## The maximum zone-centre phonon frequency without LO shift and formation energy of crystals of three elements

This table collects calculated values of maximum zone-centre phonon frequency without LO shift and formation energy for 10 crystals of three elements. The calculations used LDA as implemented in VASP.

| crystal | structure | max. phonon at Γ, no LO shift (cm⁻¹) | formation energy (eV/atom) |
|---|---|---|---|
| ScHg3C | Pm-3m | 329.58 | 0.835 |
| MoSiC2 | P6_3mc | 786.05 | 0.293 |
| CsZn2Al2 | I4/mmm | 238.45 | 0.200 |
| ZnInGe | half-Heusler | 143.85 | 0.200 |
| Ru2WMo | P4/mmm | 220.65 | 0.066 |
| GaAuTe2 | P3m1 | 209.20 | -0.083 |
| TiTaCo6 | P4/mmm | 292.91 | -0.354 |
| Al3Ga2As5 | R3m | 382.39 | -0.406 |
| In2SeS | R3m | 266.97 | -0.531 |
| TaAlRu2 | P4/mmm | 369.59 | -0.636 |

Among these crystals, ScHg3C reaches the highest formation energy. The crystal with the lowest formation energy is TaAlRu2. Within this set, knowing the maximum zone-centre phonon frequency without LO shift of a crystal says little about its formation energy.